Surface energy and band gap across films that contain arsenic

The values in this table are surface energy and band gap for 11 films that contain arsenic, calculated in Quantum ESPRESSO 7.5 at the PBE level.

\begin{tabular}{lrrrr}
\hline
crystal & crystal structure & film & surface energy (J/m²) & band gap (eV) \\
\hline
Al4GaAsP4(010) & Cm & 5.9 Å & 0.9 & 0.43 \\
Al2In3As4P(010) & Cm & 4.2 Å & 0.4 & 1.76 \\
Al2GaAsN2(100) & P2\_1 & 10.3 Å & 0.8 & 1.46 \\
BaMn2As2(101) & I4/mmm & 7.5 Å & 0.8 & 0.00 \\
LaAs(110) & rock salt & 10.9 Å & 1.1 & 0.00 \\
MgSiAs2(010) & Pna2\_1 & 4.2 Å & 0.5 & 1.40 \\
AlAs(110) & zinc blende & 16.2 Å & 0.7 & 1.02 \\
Ga6AsP5(100) & C2 & 17.6 Å & 0.7 & 1.07 \\
Ga2AsN(11-20) & P3m1 & 3.6 Å & 0.0 & 2.01 \\
AlGa2InAs4(11-20) & R3m & 6.2 Å & 0.6 & 0.41 \\
InAs(110) & zinc blende & 4.4 Å & 0.4 & 1.49 \\
\hline
\end{tabular}

Crystals with a larger band gap tend to have a lower surface energy, though this is a tendency rather than a strict rule. Al2GaAsN2(100) and AlGa2InAs4(11-20) are a case where the trend breaks. Although Al2GaAsN2(100) has the larger band gap, at 1.46 eV versus 0.41 eV, its surface energy is higher, at 0.8 J/m² versus 0.6 J/m².